We calculate the density, mean nearest-neighbour distance and formation energy of 12 crystals that contain selenium with TM, using VASP, and collect the results in the table below.

| crystal | structure | density (g/cm³) | mean nearest-neighbour distance (Å) | formation energy (eV/atom) |
|---|---|---|---|---|
| Cu3PSe4 | P-43m | 5.527 | 2.34 | −0.01 |
| Cu3AsSe4 | P-43m | 5.733 | 2.38 | −0.03 |
| TaCu3Se4 | P-43m | 6.700 | 2.40 | −0.20 |
| IrSe2 | rutile | 9.462 | 2.45 | −0.02 |
| MgWSe4 | P2/c | 6.250 | 2.46 | −0.42 |
| LaNbSe4 | I4_1/a | 5.393 | 2.52 | −1.12 |
| Sr3Ga2Se6 | I4/mmm | 4.891 | 2.64 | −1.30 |
| HgCdSe2 | P-4m2 | 6.764 | 2.65 | −0.32 |
| Sc2AsSe | R-3m | 5.015 | 2.70 | −1.61 |
| BaTiSe3 | cubic perovskite | 5.529 | 2.72 | −1.52 |
| Hf5Se4 | I4/m | 10.833 | 2.74 | −1.04 |
| Zr5Se4 | I4/m | 6.563 | 2.77 | −1.24 |

At the top of the range for formation energy stands Cu3PSe4 with −0.01 eV/atom. At the bottom stands Sc2AsSe with −1.61 eV/atom. Most crystals that have a higher formation energy show a smaller mean nearest-neighbour distance. One departure is seen for Hf5Se4, whose formation energy of −1.04 eV/atom is higher than the −1.30 eV/atom of Sr3Ga2Se6, while its mean nearest-neighbour distance of 2.74 Å is larger than the 2.64 Å of Sr3Ga2Se6. The 3 crystals that contain copper have a mean formation energy of −0.08 eV/atom, the others one of −0.95 eV/atom.